Calculated minimum direct gaps for crystals that contain tungsten

The table lists the minimum direct gaps of 6 crystals that contain tungsten, calculated with HSE06@PBE in GPAW. The crystal structures were relaxed beforehand with PBE+D3(BJ). The mean atomic mass follows from the formula of each crystal and therefore does not depend on the calculations.

```
crystal           minimum direct gap (eV)  mean atomic mass (u)
W2Se3S (P2/m)                       1.605                   106
WMoTeS3 (Pmn2_1)                    1.678                    84
W2Se3S (C2/m)                       1.748                   106
W2Te3Se (P3m1)                      1.408                   138
W3MoTe2Se6 (Pm)                     1.406                   115
WMo3S8 (Pmm2)                       1.909                    61
```

With some exceptions, the crystals with larger minimum direct gaps are those with lower mean atomic masses. Compare W2Se3S (C2/m) (minimum direct gap 1.748 eV, mean atomic mass 106 u) with WMoTeS3 (minimum direct gap 1.678 eV, mean atomic mass 84 u). The minimum direct gap is larger for W2Se3S (C2/m), but the mean atomic mass is higher, contrary to the tendency. Averaged over the 3 crystals that contain tellurium, the minimum direct gap is 1.497 eV, compared with 1.754 eV for the rest.